Quantum ESPRESSO 7.5 calculations at the PBEsol level gave the isotopically pure lattice thermal conductivity at 300 K and lattice parameter a of 7 crystals of space group Fm-3m shown in the table. The mean atomic mass depends only on the formula and is therefore not a calculated result. Whether all of these crystals can actually be made is not shown by such calculations. Several exist only on paper.

```
crystal    lattice thermal conductivity at 300 K, single isotopes (W/(m K))  mean atomic mass (u)    a (Å)
Cs2PtCl6                                                                  0                 74.84  10.1814
Cs2GeCl6                                                                  1                 61.24  10.2041
Ba2MgWO6                                                                  6                 57.88   8.0726
Ba2TaAlO6                                                                 9                 57.86   7.9388
Cs2NaYF6                                                                  1                 49.17   9.0053
Sr6GeO8                                                                   4                 48.42   9.9649
Ca6GeO8                                                                   8                 29.41   9.3631
```

There is a tendency for the lattice parameter a to be smaller in crystals whose isotopically pure lattice thermal conductivity at 300 K is higher. One exception is Sr6GeO8. Its isotopically pure lattice thermal conductivity at 300 K is higher than that of Cs2NaYF6 (4 W/(m K) against 1 W/(m K)), but its lattice parameter a, 9.9649 Å, is larger than that of Cs2NaYF6, 9.0053 Å. The isotopically pure lattice thermal conductivity at 300 K is highest for Ba2TaAlO6 (9 W/(m K)) and lowest for Cs2PtCl6 (0 W/(m K)).